## The net spin moments per atom of crystals that contain iron as calculated

The table below lists the net spin moments per atom of 10 crystals that contain iron, as I calculated them with revPBE in SIESTA. Before the calculations, the crystal structures had been relaxed with LDA. Unlike the other columns, the mean atomic mass comes from the formula, not from the calculations.

```
crystal             net moment per atom (μB)  mean atomic mass (u)
FeO (I-4m2)                              0.0                 35.92
La2TiFeO6 (P4/mmm)                       0.2                 47.75
Ba2LaFe3O9 (P-3m1)                       0.7                 48.34
MnAlFe2 (Heusler)                        0.0                 48.40
FeCoRuSi (F-43m)                         1.1                 60.98
Mg3FeTe4 (P-4m2)                         0.0                 79.89
Fe3CoNiPt (P3m1)                         1.7                 80.04
FeCoIrSi (F-43m)                         1.2                 83.77
Fe2Pd3 (R-3m)                            1.3                 86.19
Fe2Pt3 (R-3m)                            1.2                139.39
```

In most pairs of crystals, the one with the larger net spin moment per atom also has the higher mean atomic mass. I note Ba2LaFe3O9 and Mg3FeTe4 as one departure from the rule. The net spin moment per atom of Ba2LaFe3O9 (0.7 μB) is larger than that of Mg3FeTe4 (0.0 μB), and still its mean atomic mass, 48.34 u, is lower than 79.89 u. I find another exception in Fe3CoNiPt versus Fe2Pt3. The net spin moment per atom is larger for Fe3CoNiPt, 1.7 μB against 1.2 μB, but the mean atomic mass of Fe3CoNiPt (80.04 u) is lower than that of Fe2Pt3 (139.39 u).